Crystals of two elements: Young's modulus and volume per atom

We calculated the Young's modulus and volume per atom of 8 crystals of two elements with r2SCAN, using the unnamed code. The values are collected below.

\begin{tabular}{lrrr}
\hline
crystal & structure & Young's modulus (GPa) & volume per atom (Å³) \\
\hline
Si3Ge & R3m & 160.0 & 20.7 \\
TaSi2 & P6/mmm & 144.7 & 14.5 \\
InSb & zinc blende & 56.7 & 35.2 \\
CuTe & zinc blende & 23.6 & 24.9 \\
HgSe & zinc blende & 37.4 & 29.6 \\
AgRu3 & P4/mmm & 277.1 & 14.5 \\
SiSn & NiAs type & 70.4 & 22.5 \\
ThS & rock salt & 108.7 & 23.4 \\
\hline
\end{tabular}

Crystals with a higher Young's modulus mostly have a smaller volume per atom. InSb goes against this tendency. Its Young's modulus is higher than that of CuTe (56.7 GPa against 23.6 GPa), yet its volume per atom is larger (35.2 Å³ against 24.9 Å³). The mean volume per atom is 19.2 Å³ for the 3 crystals that contain silicon and 25.5 Å³ for all others.